**The minimum direct gap, ionisation energy and electron affinity of films that contain tin**

What follows is a table of 10 films that contain tin together with their minimum direct gap, ionisation energy and electron affinity. The values are not measured but calculated, using HSE06@PBE as implemented in GPAW. The crystal structures used here had been relaxed beforehand with PBE.

<table>
<tr><th>crystal</th><th>crystal structure</th><th>film</th><th>minimum direct gap (eV)</th><th>ionisation energy (eV)</th><th>electron affinity (eV)</th></tr>
<tr><td>SnO2(100)</td><td>Pbcn</td><td>4.8 Å</td><td>2.80</td><td>9.202</td><td>6.42</td></tr>
<tr><td>GeSnO4(010)</td><td>P2_12_12</td><td>7.7 Å</td><td>2.84</td><td>8.758</td><td>5.92</td></tr>
<tr><td>SnS2(110)</td><td>I-42d</td><td>13.0 Å</td><td>2.51</td><td>7.351</td><td>4.84</td></tr>
<tr><td>SiSnC2(10-10)</td><td>P6_3mc</td><td>5.8 Å</td><td>1.08</td><td>5.093</td><td>4.02</td></tr>
<tr><td>BaAg2SnSe4(001)</td><td>I222</td><td>8.6 Å</td><td>1.83</td><td>5.798</td><td>3.96</td></tr>
<tr><td>Na4SnS4(001)</td><td>P-42_1c</td><td>10.5 Å</td><td>3.04</td><td>6.637</td><td>3.61</td></tr>
<tr><td>Si3Sn(100)</td><td>Fmm2</td><td>8.1 Å, H-capped</td><td>1.81</td><td>5.037</td><td>3.29</td></tr>
<tr><td>SiGe2Sn(110)</td><td>I-42d</td><td>6.3 Å, H-capped</td><td>2.02</td><td>5.054</td><td>3.22</td></tr>
<tr><td>SnPbO2(11-20)</td><td>R3m</td><td>7.6 Å</td><td>2.06</td><td>5.163</td><td>3.12</td></tr>
<tr><td>Sr2ZrSnO6(100)</td><td>I4/m</td><td>8.7 Å</td><td>4.24</td><td>7.253</td><td>3.02</td></tr>
</table>

The ionisation energy and the minimum direct gap tend to go together: where the ionisation energy is higher, the minimum direct gap is mostly larger as well. Compare SnO2(100) and Sr2ZrSnO6(100). Although the ionisation energy of SnO2(100) is higher (9.202 eV against 7.253 eV), its minimum direct gap (2.80 eV) is smaller than the 4.24 eV of Sr2ZrSnO6(100). Of the crystals listed, SnO2(100) has the highest ionisation energy, 9.202 eV, and Si3Sn(100) the lowest, at 5.037 eV.